Results for crystals of four elements: bulk modulus and volume per atom

For this report I calculated the bulk modulus and volume per atom of 15 crystals of four elements with MACE-MPA-0, using MACE, and the results are collected in the table.

| crystal | structure | bulk modulus (GPa) | volume per atom (Å³) |
|---|---|---|---|
| Ga4SiGeS2 | I-4 | 60.1 | 22.260 |
| Na2LiAgO2 | C2/c | 42.4 | 15.383 |
| Sc3AlGa2N6 | C2/m | 177.3 | 10.718 |
| Ba2SrZr3O9 | P-3m1 | 151.6 | 15.208 |
| HfTiCN | P-6m2 | 237.8 | 11.147 |
| HfTaPb2O6 | Fm-3m | 158.2 | 14.045 |
| Ti6AlGaC2 | P4/mmm | 159.2 | 14.217 |
| ZrHfGe2O8 | C2/m | 195.0 | 11.369 |
| NaLuZr2O6 | Fm-3m | 166.9 | 14.111 |
| SrNb2SnO6 | P4/mmm | 184.1 | 13.703 |
| GaInCo2Cu2 | P-6m2 | 132.8 | 13.532 |
| Hf4CS2N | P312 | 170.9 | 14.713 |
| TaNb3N4O4 | Cm | 192.0 | 14.059 |
| LiCuPt2O6 | R32 | 159.2 | 10.522 |
| Cd3Hg2Te3Se2 | R3m | 35.4 | 34.412 |

The volume per atom ranges from 10.522 Å³ for LiCuPt2O6 to 34.412 Å³ for Cd3Hg2Te3Se2. When I compared the volume per atom with the bulk modulus, a larger volume per atom was most of the time linked to a lower bulk modulus.

I noticed at least one case that does not fit. With 14.713 Å³, the volume per atom of Hf4CS2N is larger than the 13.532 Å³ of GaInCo2Cu2, but the bulk modulus of Hf4CS2N is higher, at 170.9 GPa against 132.8 GPa. A further exception in my data is TaNb3N4O4 compared with LiCuPt2O6. Although the volume per atom of TaNb3N4O4 is larger (14.059 Å³, against 10.522 Å³ for LiCuPt2O6), its bulk modulus is higher, at 192.0 GPa compared with 159.2 GPa.